Calculated values of volume per atom and density for 10 elemental crystals follow. Method: PBE. Program: VASP.

| crystal | structure | volume per atom (Å³) | density (g/cm³) |
|---|---|---|---|
| Br | P-62c | 40.2 | 3.3 |
| Na | R-3m | 38.0 | 1.0 |
| Se | I4/mmm | 32.4 | 4.0 |
| Tl | Immm | 31.4 | 10.8 |
| Mg | Fm-3m | 28.1 | 1.4 |
| Ge | P6_122 | 23.6 | 5.1 |
| Ge | P3_112 | 22.6 | 5.3 |
| Se | hcp | 22.3 | 5.9 |
| Si | Pccm | 18.0 | 2.6 |
| C | Ccce | 5.5 | 3.6 |

The density is highest for Tl and lowest for Na, at 10.8 g/cm³ and 1.0 g/cm³. Knowing the density says little here about the volume per atom. Mean atomic mass in u, divided by volume per atom in Å³ and multiplied by 1.6605, gives the density in g/cm³.